# Calculated mean nearest-neighbour distance, density and formation energy of crystals that contain lead

Calculations with r2SCAN in the unnamed code gave the mean nearest-neighbour distance, density and formation energy of 11 crystals that contain lead. The table below shows the results. The column for mean atomic mass is taken from the formula of each crystal. It is not a calculated result.

| crystal | structure | mean atomic mass (u) | mean nearest-neighbour distance (Å) | density (g/cm³) | formation energy (eV/atom) |
|---|---|---|---|---|---|
| Na2PbO2 | P2_12_12_1 | 57 | 2.213 | 5.684 | -1.4081 |
| Sr2SnPbO6 | P4/mmm | 60 | 2.215 | 6.960 | -2.1228 |
| Ba4ZrHfPb2O12 | I4/mmm | 71 | 2.275 | 7.786 | -2.7646 |
| TiPbBi2O6 | Pmm2 | 77 | 2.070 | 7.454 | -1.7504 |
| GePbCO | P3m1 | 77 | 2.131 | 7.744 | 0.4127 |
| Mo2Pb3O7 | I4/mmm | 77 | 2.135 | 9.300 | -1.5563 |
| Rb2PbO2 | P2_12_12_1 | 82 | 2.407 | 5.457 | -1.3650 |
| Si2Ge4SnPb | I-4 | 84 | 2.478 | 5.538 | 0.0961 |
| Pb6SeS5 | P-6m2 | 124 | 2.916 | 6.233 | -0.5848 |
| GePb2C | R3m | 125 | 2.425 | 8.226 | 0.9598 |
| GeSnPb3 | Cm | 163 | 2.822 | 7.371 | 0.1899 |

- The lowest formation energy is found for Ba4ZrHfPb2O12, with -2.7646 eV/atom. The highest is found for GePb2C, with 0.9598 eV/atom.
- Crystals with a higher formation energy mostly have a higher mean atomic mass as well.
- GePbCO and Pb6SeS5 are an exception. GePbCO has the higher formation energy (0.4127 eV/atom against -0.5848 eV/atom). Yet its mean atomic mass is lower, at 77 u against 124 u.
- The table holds 4 crystals that contain germanium. The mean formation energy is 0.4146 eV/atom for these and -1.6503 eV/atom for the rest.